**Transverse speed of sound, maximum zone-centre phonon frequency without LO shift and bulk modulus for crystals that contain strontium**

The table lists the transverse speed of sound, maximum zone-centre phonon frequency without LO shift and bulk modulus of 18 crystals that contain strontium, calculated with MACE-MPA-0 in MACE.

| crystal | transverse speed of sound (km/s) | max. phonon at Γ, no LO shift (cm⁻¹) | bulk modulus (GPa) |
|---|---|---|---|
| Cs5Sr2As3 (I4/mmm) | 1.622 | 121.89 | 17.44 |
| Ba2SrBiP (P4/mmm) | 1.643 | 178.63 | 29.90 |
| SrNiWAs2 (I-4m2) | 1.752 | 190.57 | 73.82 |
| K5Sr2Sb3 (I4/mmm) | 1.811 | 130.15 | 16.09 |
| SrSi2Ge2 (P-3m1) | 1.834 | 278.53 | 45.96 |
| SrTiRu2Si2 (P4mm) | 2.263 | 319.74 | 69.55 |
| SrTiNiAs2 (I-4m2) | 2.275 | 252.18 | 67.86 |
| SrCaRh3O8 (R3m) | 2.508 | 546.79 | 106.99 |
| Sr2WO4 (I4/mmm) | 2.805 | 574.96 | 120.15 |
| SrCaHf2O6 (Pmm2) | 2.909 | 787.60 | 137.90 |
| SrSn2PbO6 (Pmm2) | 3.113 | 694.16 | 119.07 |
| Sr5Sb3O12 (P-1) | 3.195 | 709.71 | 108.41 |
| Sr2ZrPbO6 (Fm-3m) | 3.255 | 764.01 | 138.47 |
| NaSrSn2O6 (Cmmm) | 3.276 | 614.96 | 104.93 |
| SrCaCu2O4 (P4/mmm) | 3.510 | 523.47 | 112.90 |
| Sr2InPO6 (P4/mmm) | 3.734 | 1044.41 | 120.26 |
| SrAl2SnO6 (R3) | 3.881 | 702.73 | 153.25 |
| SrCaZr2O6 (Fm-3m) | 4.276 | 829.31 | 159.22 |

The bulk modulus tends to be higher where the maximum zone-centre phonon frequency without LO shift is higher. An exception: the maximum zone-centre phonon frequency without LO shift of Sr5Sb3O12 is higher than that of Sr2WO4 (709.71 cm⁻¹ against 574.96 cm⁻¹), but its bulk modulus is lower (108.41 GPa against 120.15 GPa). The tendency fails for NaSrSn2O6 and SrCaCu2O4 too: with 614.96 cm⁻¹ against 523.47 cm⁻¹, NaSrSn2O6 has the higher maximum zone-centre phonon frequency without LO shift, but with 104.93 GPa against 112.90 GPa, its bulk modulus is lower than that of SrCaCu2O4. Maximum zone-centre phonon frequency without LO shift: maximum 1044.41 cm⁻¹ (Sr2InPO6), minimum 121.89 cm⁻¹ (Cs5Sr2As3). Average maximum zone-centre phonon frequency without LO shift of the 11 crystals that contain oxygen: 708.37 cm⁻¹. Of the others: 210.24 cm⁻¹.